Computed minimum direct gap and formation energy of crystals that contain sulfur

The table below lists minimum direct gap and formation energy for 10 crystals that contain sulfur, all calculated with LDA in SIESTA.

```json
[
  {"crystal": "Mg2Zn4Se5S", "structure": "P3m1", "minimum direct gap (eV)": 1.629, "formation energy (eV/atom)": -0.817},
  {"crystal": "HgPb3S4", "structure": "R-3m", "minimum direct gap (eV)": 0.458, "formation energy (eV/atom)": -0.614},
  {"crystal": "GaInS2", "structure": "P6_3mc", "minimum direct gap (eV)": 0.959, "formation energy (eV/atom)": -0.729},
  {"crystal": "GePbSeS", "structure": "Pm", "minimum direct gap (eV)": 0.379, "formation energy (eV/atom)": -0.452},
  {"crystal": "CdPbS2", "structure": "Cm", "minimum direct gap (eV)": 1.412, "formation energy (eV/atom)": -0.665},
  {"crystal": "BaSO4", "structure": "Cmcm", "minimum direct gap (eV)": 5.733, "formation energy (eV/atom)": -2.530},
  {"crystal": "Zn3CdS4", "structure": "P3m1", "minimum direct gap (eV)": 1.753, "formation energy (eV/atom)": -0.899},
  {"crystal": "KMg2GaS4", "structure": "I-42m", "minimum direct gap (eV)": 2.403, "formation energy (eV/atom)": -1.326},
  {"crystal": "W2Se3S", "structure": "P3m1", "minimum direct gap (eV)": 1.385, "formation energy (eV/atom)": -0.665},
  {"crystal": "WSeS", "structure": "P-6m2", "minimum direct gap (eV)": 1.123, "formation energy (eV/atom)": -0.805}
]
```

GePbSeS comes out on top for formation energy with -0.452 eV/atom, while BaSO4 sits at the bottom with -2.530 eV/atom. In most cases a higher formation energy goes along with a smaller minimum direct gap. The trend breaks for CdPbS2 and WSeS. With -0.665 eV/atom against -0.805 eV/atom, the formation energy of CdPbS2 is higher, while its minimum direct gap of 1.412 eV is larger than the 1.123 eV of WSeS.